# Volume per atom and formation energy of crystals that contain aluminium

For 15 crystals that contain aluminium, the volume per atom and formation energy were calculated with MACE-MPA-0. The calculations were run in MACE, and the results are collected in the table below. Unlike the other columns, the mean atomic mass comes from the formula alone.

```
crystal	structure	volume per atom (Å³)	formation energy (eV/atom)	mean atomic mass (u)
AlGaIn6Se8	Amm2	29.4	-0.54	89
AlGaIn2Se6	R3	23.9	-0.51	80
Al2Ga5As5P2	R3m	22.8	-0.41	60
LaAl4Co	Pmma	18.2	-0.53	51
AlGa3SbPN2	Pm	17.9	-0.24	52
Al2Ga	C2/c	16.9	0.02	41
TiNbAl2	Pmmm	16.4	-0.38	49
NbAl2Ir	I-4m2	15.5	-0.49	85
NbAl6Mo	P-6m2	15.3	-0.23	44
TiAl2Co	R3m	14.4	-0.15	40
Y3AlO6	R-3	13.3	-3.41	39
La2ScAlO6	P4/mmm	12.3	-3.46	45
Al2Ga2SiGeO10	P1	12.0	-2.52	28
Al3Ga2AsN6	Cm	11.8	-0.69	32
Sc2TiAlO6	R32	11.7	-3.16	26
```

Crystals with a larger volume per atom tend to have a higher mean atomic mass as well. The tendency does not hold for LaAl4Co and NbAl2Ir: LaAl4Co has the larger volume per atom, 18.2 Å³ against 15.5 Å³, but a lower mean atomic mass, 51 u against 85 u. Averaged over the 4 crystals that contain oxygen, the volume per atom is 12.3 Å³. The remaining crystals average 18.4 Å³. The volume per atom hardly separates NbAl2Ir (15.5 Å³) from NbAl6Mo (15.3 Å³). The mean atomic mass does, with 85 u against 44 u. The volume per atom ranges from 11.7 Å³ for Sc2TiAlO6 to 29.4 Å³ for AlGaIn6Se8.